**A table of maximum atomic spin moment and density of states near the Fermi level for crystals of two elements**

The following table collects maximum atomic spin moment and density of states near the Fermi level for 13 crystals of two elements. These are calculated values, obtained with PBE using GPAW. The column with the mean atomic mass is not calculated. Its values follow from the formula of each crystal.

```
crystal,structure,mean atomic mass (u),max. spin moment of an atom (μB),DOS within 0.2 eV of the Fermi level (states/eV per atom)
MnCd,CsCl type,84,3.59,0.9
CrF2,P4_2/mnm,30,3.46,0.4
FeNi3,Pmmn,58,2.79,0.9
Fe7Ni,P4/mmm,56,2.69,1.1
Fe3Ni,Cu3Au type,57,2.55,1.2
MnSn2,I4/mcm,97,2.35,0.5
MnFe7,P2/m,56,2.32,0.9
Co2Pd,C2/m,75,1.86,1.1
FeB,Cmcm,33,1.45,0.8
Ni4N,Pm-3m,50,0.70,1.6
Ti3Mo,Fm-3m,60,0.69,1.7
CoRu,P4/mmm,80,0.63,1.4
Ti3Ag,Cu3Au type,63,0.11,1.8
```

- Of all the crystals listed, Ti3Ag has the highest density of states near the Fermi level, at 1.8 states/eV per atom. The lowest density of states near the Fermi level belongs to CrF2, at 0.4 states/eV per atom.
- Crystals with a larger maximum atomic spin moment tend to have a lower density of states near the Fermi level.
- We should not read too much into this tendency. For Fe7Ni the maximum atomic spin moment is 2.69 μB and for FeB it is 1.45 μB, so Fe7Ni has the larger maximum atomic spin moment. Its density of states near the Fermi level, however, is higher, at 1.1 states/eV per atom against 0.8 states/eV per atom.
- On average, the density of states near the Fermi level is 0.8 states/eV per atom for the 3 crystals that contain manganese and 1.2 states/eV per atom for the rest.